Using PBE+D3(BJ) as implemented in CP2K, we obtain the mean nearest-neighbour distance and band gap of 9 crystals that contain barium, shown in the table.

```
crystal         structure  mean nearest-neighbour distance (Å)  band gap (eV)
Ba3SbN              Pm-3m                                2.996          0.000
BaInBO3F2           P-62c                                1.862          3.540
BaSrIClF2              Pm                                2.802          4.753
BaCl2            fluorite                                3.194          5.431
Ba2SrPbI2Cl2F4         Pm                                2.808          3.852
Ba2Bi              I4/mmm                                3.607          0.000
Ba2SO                R-3m                                2.942          2.055
BaO10              P4/mcc                                1.416          0.000
BaAl4              I4/mmm                                2.840          0.000
```

Across the table, the mean nearest-neighbour distance does not follow the band gap in any clear way. The largest mean nearest-neighbour distance belongs to Ba2Bi, with 3.607 Å. At the other end, the mean nearest-neighbour distance of BaO10 is smallest, with 1.416 Å.